For 12 crystals of 5 elements, we calculated the band gaps with LDA in GPAW, and the results are gathered in the table below. The crystal structures used here had been relaxed beforehand with PBE. The mean atomic mass is not a calculated result. It follows directly from the chemical formula.

```
crystal,band gap (eV),mean atomic mass (u)
La4Cu2AgHgSb8 (I-42m),0.0,123
Zn2Hg2TeSeS2 (Pm),0.0,100
Ga3In3SbAs4P (Pm),0.0,84
ZnCuPd2Ir4B4 (P1),0.0,96
Ga6SbAs3PN (Cm),0.0,67
AlGaIn2AsP3 (Pm),0.2,62
Al2GaInCd2O8 (Pm),0.9,42
HfSiGe3SnN8 (Pm),1.4,47
KLaTaInO6 (P4mm),1.7,57
Zn4Si2GeSnN8 (P1),1.9,39
NaTeH6O6F (R3),3.1,18
CsLiH4SO5 (Cm),4.2,21
```

Crystals with a larger band gap mostly have a lower mean atomic mass, although this is a tendency rather than a strict rule. An exception appears with KLaTaInO6 and Al2GaInCd2O8. The mean atomic mass of KLaTaInO6 is higher (57 u, against 42 u for Al2GaInCd2O8), even though KLaTaInO6 has the larger band gap (1.7 eV, against 0.9 eV).